## Calculated volume per atom, density, density of states near the Fermi level and maximum atomic spin moment of crystals that contain niobium

Below are the volume per atom, density, density of states near the Fermi level and maximum atomic spin moment of 6 crystals that contain niobium, all calculated in the unnamed code at the PBEsol level.

```
crystal,structure,volume per atom (Å³),density (g/cm³),DOS within 0.2 eV of the Fermi level (states/eV per atom),max. spin moment of an atom (μB)
NbMnB2,Amm2,9.76,7.206,0.6,1.63
NbVO4,I-4m2,11.94,4.816,0.6,1.33
Sr2NbRuO6,I4/m,12.34,6.263,0.3,0.57
NbMoO5,Amm2,13.37,4.770,0.3,0.27
NbMnGe2,P2_1,15.01,8.109,0.5,2.23
NbMnSn2,P2_1,18.65,8.577,0.7,2.98
```

The density of states near the Fermi level mostly rises with the maximum atomic spin moment: a larger maximum atomic spin moment tends to come with a higher density of states near the Fermi level. The trend fails for NbMnGe2 against NbVO4. With the larger maximum atomic spin moment (2.23 μB against 1.33 μB), NbMnGe2 has the lower density of states near the Fermi level (0.5 states/eV per atom against 0.6 states/eV per atom). For the 3 crystals that contain oxygen, the density of states near the Fermi level averages 0.4 states/eV per atom. For the others it averages 0.6 states/eV per atom.